# Calculated ionisation energy and mean nearest-neighbour distance of films that contain aluminium

Below, 6 films that contain aluminium are compared by their ionisation energy and mean nearest-neighbour distance, each calculated with r2SCAN as implemented in the unnamed code.

<table>
<tr><th>crystal</th><th>crystal structure</th><th>film</th><th>ionisation energy (eV)</th><th>mean nearest-neighbour distance (Å)</th></tr>
<tr><td>BaAlGeF(101)</td><td>P4/nmm</td><td>11.6 Å</td><td>2.113</td><td>2.55</td></tr>
<tr><td>AlGaInP3(110)</td><td>C222_1</td><td>5.3 Å</td><td>4.682</td><td>2.36</td></tr>
<tr><td>Al2Ga3InSb6(10-10)</td><td>P31m</td><td>13.1 Å</td><td>4.964</td><td>2.66</td></tr>
<tr><td>Al2GaInSbAs3(010)</td><td>Cm</td><td>4.2 Å</td><td>5.537</td><td>2.45</td></tr>
<tr><td>GaAlP2(110)</td><td>Pmc2_1</td><td>10.0 Å</td><td>5.694</td><td>2.31</td></tr>
<tr><td>AlN(110)</td><td>zinc blende</td><td>15.5 Å</td><td>5.815</td><td>1.86</td></tr>
</table>

- Looking down the table, the crystals with a larger mean nearest-neighbour distance mostly show a lower ionisation energy.
- Al2Ga3InSb6(10-10) does not fit this tendency: its mean nearest-neighbour distance is larger than that of BaAlGeF(101) (2.66 Å against 2.55 Å), yet its ionisation energy is higher (4.964 eV against 2.113 eV).
- The largest mean nearest-neighbour distance in the table belongs to Al2Ga3InSb6(10-10) (2.66 Å), and the smallest to AlN(110) (1.86 Å).